Results for crystals that contain lutetium: elastic constant C11, longitudinal speed of sound and band gap

We calculated elastic constant C11, longitudinal speed of sound and band gap for 12 crystals that contain lutetium. The method was PBEsol and the program was the unnamed code. The results are collected in the table below.

| crystal | C11 (GPa) | longitudinal speed of sound (km/s) | band gap (eV) |
|---|---|---|---|
| LuB2C2 (P4/mbm) | 559.6 | 6.91 | 0.0 |
| LuS (rock salt) | 292.7 | 4.43 | 0.0 |
| Lu5Y2GaN8 (P4/mmm) | 360.9 | 6.03 | 0.0 |
| Lu5Sn3 (P6_3/mcm) | 157.9 | 3.76 | 0.0 |
| LuPd4P2 (P4_2/mnm) | 187.0 | 4.51 | 0.0 |
| Lu4Zn2CuIr (R-3m) | 162.4 | 3.64 | 0.0 |
| LuYCu2 (Heusler) | 133.1 | 4.05 | 0.0 |
| Lu2O3 (P-4m2) | 205.8 | 4.55 | 1.1 |
| Lu2Mn2O7 (Fd-3m) | 375.4 | 6.78 | 1.2 |
| LuYV2O8 (I-4) | 260.9 | 6.33 | 2.7 |
| LuGaO3 (P6_3cm) | 247.7 | 5.89 | 2.8 |
| LuScAs2O8 (I-4m2) | 253.6 | 6.46 | 3.8 |

The elastic constant C11 is highest for LuB2C2 (559.6 GPa) and lowest for LuYCu2 (133.1 GPa). On the whole, a higher longitudinal speed of sound goes with a higher elastic constant C11 in this table. A few crystals may not follow this. Not every pair fits. Compare LuGaO3 (longitudinal speed of sound 5.89 km/s, elastic constant C11 247.7 GPa) with LuS (longitudinal speed of sound 4.43 km/s, elastic constant C11 292.7 GPa). The longitudinal speed of sound is higher for LuGaO3, and yet the elastic constant C11 is lower. The longitudinal speed of sound alone does not fix the elastic constant C11. LuB2C2 and Lu2Mn2O7 have a similar longitudinal speed of sound, 6.91 km/s and 6.78 km/s, and still a clearly different elastic constant C11, 559.6 GPa and 375.4 GPa.